**Crystals of space group P-62m that contain selenium: formation energy, density and lattice parameter a**

We calculated the formation energy, density and lattice parameter a for 11 crystals of space group P-62m that contain selenium using PET-OMAD-S in UPET, and the results are gathered in the table. Unlike the other columns, the mean atomic mass comes from the formula alone and needs no calculation.

| crystal | formation energy (eV/atom) | mean atomic mass (u) | density (g/cm³) | a (Å) |
|---|---|---|---|---|
| Mg6SeS5 | −1.43 | 32 | 2.964 | 6.338 |
| Mg6Se5S | −1.29 | 48 | 3.994 | 6.571 |
| Mg6Te3SeS2 | −1.05 | 56 | 4.213 | 6.795 |
| Mg6Te3Se2S | −1.03 | 60 | 4.413 | 6.858 |
| Ti3P2Se3 | −0.77 | 55 | 5.272 | 7.018 |
| Cs6YSc2As3Se3 | −0.65 | 96 | 3.878 | 7.931 |
| Cs6Y2ScAs3Se3 | −0.66 | 99 | 3.857 | 8.063 |
| K5NaSe3 | −0.92 | 51 | 2.368 | 8.863 |
| Rb5NaSe3 | −0.91 | 76 | 3.166 | 9.187 |
| La8Se | −0.46 | 132 | 6.762 | 9.235 |
| Cs5NaSe3 | −0.97 | 103 | 3.893 | 9.485 |

Looking down the table, you will see that a larger lattice parameter a mostly comes with a higher mean atomic mass, although not in every case. There are exceptions, Mg6Te3Se2S among them. Its mean atomic mass (60 u) is higher than that of K5NaSe3 (51 u), while its lattice parameter a (6.858 Å) is smaller than that of K5NaSe3 (8.863 Å).

The largest lattice parameter a in the table belongs to Cs5NaSe3, at 9.485 Å. At the other end, Mg6SeS5 has the smallest lattice parameter a, at 6.338 Å. If you separate out the 4 crystals that contain sulfur, their mean lattice parameter a comes to 6.640 Å. The remaining crystals have a mean of 8.540 Å. The series K5NaSe3 8.863 Å, Rb5NaSe3 9.187 Å, Cs5NaSe3 9.485 Å replaces one element by the next one down its group each time. The lattice parameter a increases at each step.